Mean nearest-neighbour distance and density of crystals of three elements

The table lists the mean nearest-neighbour distance and density of 12 crystals of three elements, calculated with optB88-vdW in CP2K.

```
crystal                     mean nearest-neighbour distance (Å)  density (g/cm³)
Ga2PN (P-4m2)                                            2.1345              4.7
Ga4BiSb3 (P-43m)                                         2.7239              5.7
Cs3BrCl2 (P-3m1)                                         3.6031              4.1
Si2GeO6 (C222)                                           1.6342              2.8
CsSnCl3 (cubic perovskite)                               3.0330              3.4
W2MoSi6 (C222)                                           2.5778              8.5
Cs2PtI6 (Fm-3m)                                          3.0403              5.3
LuGaO3 (R3)                                              2.0248              8.0
LaCo2Si2 (I4/mmm)                                        2.4660              6.4
Sr2MoO4 (I4/mmm)                                         2.1489              5.5
NaAgSe (P4/nmm)                                          2.8841              5.2
ScAuSn (half-Heusler)                                    2.8231              8.6
```

Of all entries, Cs3BrCl2 has the largest mean nearest-neighbour distance (3.6031 Å) and Si2GeO6 the smallest mean nearest-neighbour distance (1.6342 Å). Sorting by the mean nearest-neighbour distance gives no clear order in the density.